Table of formation energy and minimum direct gap for crystals of three elements

The values below are calculated, not measured. They give the formation energy and minimum direct gap of 14 crystals of three elements, from PBEsol runs in GPAW.

```
crystal                formation energy (eV/atom)  minimum direct gap (eV)
BaHgTe2 (R-3m)                              -0.76                      0.2
WSnO5 (Pmm2)                                -1.79                      0.6
Cd4HgS5 (Imm2)                              -0.56                      0.6
Li2NiH4 (I4/mmm)                            -0.27                      0.8
NbFeSb (half-Heusler)                       -0.42                      1.2
Cu2GeO2 (C2/c)                              -0.70                      1.3
MgZn5Te6 (R3)                               -0.46                      1.3
MgCdS2 (Cm)                                 -1.03                      2.0
RbKS (P4/nmm)                               -1.04                      2.2
PbZrO3 (I4/m)                               -2.49                      2.2
BaSr2O3 (P-3m1)                             -2.69                      2.6
TaAlO4 (C2/c)                               -2.92                      3.3
Zr3SnO8 (R-3)                               -2.96                      3.6
MgSiN2 (Pna2_1)                             -1.25                      4.5
```

Of all crystals here, Li2NiH4 has the highest formation energy. Its value is -0.27 eV/atom. The lowest formation energy belongs to Zr3SnO8, with -2.96 eV/atom. As a rule, the formation energy is lower where the minimum direct gap is larger. The rule does not always hold.

BaHgTe2 and NbFeSb are a counterexample. With 1.2 eV against 0.2 eV, NbFeSb has the larger minimum direct gap. But its formation energy is higher: -0.42 eV/atom, against -0.76 eV/atom for BaHgTe2. The formation energy averages -2.26 eV/atom over the 6 crystals that contain oxygen. Over the other crystals it averages -0.72 eV/atom.